**Crystals that contain yttrium: computed minimum direct gap and volume per atom**

The table lists minimum direct gap and volume per atom for 16 crystals that contain yttrium, calculated at the r2SCAN level with GPAW.

```
crystal     structure  minimum direct gap (eV)  volume per atom (Å³)
Y3NbO7           Cmmm                    3.304                  13.4
KYSn2O6         Fm-3m                    2.677                  12.9
CsNaYTlCl6      F-43m                    4.838                  30.0
YCd2PC           P4mm                    0.622                  20.0
Y2Te2O          P-6m2                    1.308                  27.7
YAl3N4          Pm-3m                    2.157                  10.4
YGa7P8           P3m1                    1.492                  21.7
LuYO3            P3m1                    4.810                  13.1
KYHf2O6          Amm2                    4.987                  13.8
KYMgH6           P3m1                    2.777                  10.6
YAlInN3          Imm2                    1.867                  12.0
Cs2YAgCl6       Fm-3m                    4.670                  30.7
Y2In3N5          Immm                    0.791                  13.4
YTlSe2           R-3m                    2.410                  29.0
Y2ScInN4         P2/m                    1.212                  13.3
YF3             P-3m1                    8.476                  14.6
```

The volumes per atom span 10.4 Å³ (YAl3N4) to 30.7 Å³ (Cs2YAgCl6). No clear link between minimum direct gap and volume per atom appears among these crystals.

The calculations cover crystals that may never have been made. They do not show which of them can be prepared.